**Young's modulus and Poisson's ratio of crystals of four elements**

We calculate the Young's modulus and Poisson's ratio of 10 crystals of four elements. We use MACE-MPA-0 and run the calculations in MACE. The table below shows the results.

```
crystal      structure  Young's modulus (GPa)  Poisson's ratio
Al2NiCu2Ag        P4mm                  92.00            0.367
GaCd2AgSe4       I-42m                  37.13            0.353
TiNi3Si3Ge          Pm                 131.09            0.345
NiCu2Pd3Sn2       Pmmm                 124.64            0.337
AlGaCu2O4         C2/m                 165.32            0.314
Ba2BiAsO6        Fm-3m                 151.91            0.301
MgCdGe2O6           R3                 189.30            0.299
ZrHfTiN3         P-3m1                 346.93            0.279
ZrAl2PbO6       P4/mmm                 274.08            0.233
Ti4VCN4           Immm                 458.70            0.223
```

Crystals with a higher Poisson's ratio mostly have a lower Young's modulus. GaCd2AgSe4 has a Poisson's ratio of 0.353 and a Young's modulus of 37.13 GPa. Al2NiCu2Ag has a higher Poisson's ratio, 0.367. Its Young's modulus, 92.00 GPa, is nonetheless higher. This pair goes against the trend.

Ti4VCN4 has the highest Young's modulus in the table, at 458.70 GPa. GaCd2AgSe4 has the lowest, at 37.13 GPa. The 3 crystals that contain titanium have a mean Young's modulus of 312.24 GPa. The others have a mean of 147.77 GPa.